This table covers 7 crystals of space group P-4m2. Its columns give the shear modulus, lattice parameter a and effective electron mass. The numbers come from PBE+D3(BJ) calculations run in CP2K. One column is different from the others. The mean atomic mass comes from the formula, not from the calculations.

| crystal | shear modulus (GPa) | a (Å) | electron mass (mₑ) | mean atomic mass (u) |
|---|---|---|---|---|
| InAlSb2 | 24.31 | 4.4955 | 0.038 | 96 |
| Cd6SeS5 | 15.30 | 4.1876 | 0.106 | 76 |
| InAlN2 | 78.64 | 3.3065 | 0.157 | 42 |
| AlBAs2 | 63.94 | 3.6540 | 0.215 | 47 |
| GaAlN2 | 111.43 | 3.1502 | 0.251 | 31 |
| B2PN | 221.07 | 2.8870 | 0.287 | 17 |
| Al4As3P | 43.20 | 3.9734 | 0.311 | 45 |

There is a tendency in the table. Crystals with a larger lattice parameter a generally show a lower shear modulus. It holds for most crystals, but not necessarily for all. Be careful with this trend. For InAlSb2, the lattice parameter a is 4.4955 Å and the shear modulus is 24.31 GPa. For Cd6SeS5, the lattice parameter a is 4.1876 Å and the shear modulus is 15.30 GPa. Here the larger lattice parameter a comes with a shear modulus that is higher. Which crystal has the highest shear modulus? The answer is B2PN, with 221.07 GPa. The lowest shear modulus is found for Cd6SeS5, with 15.30 GPa.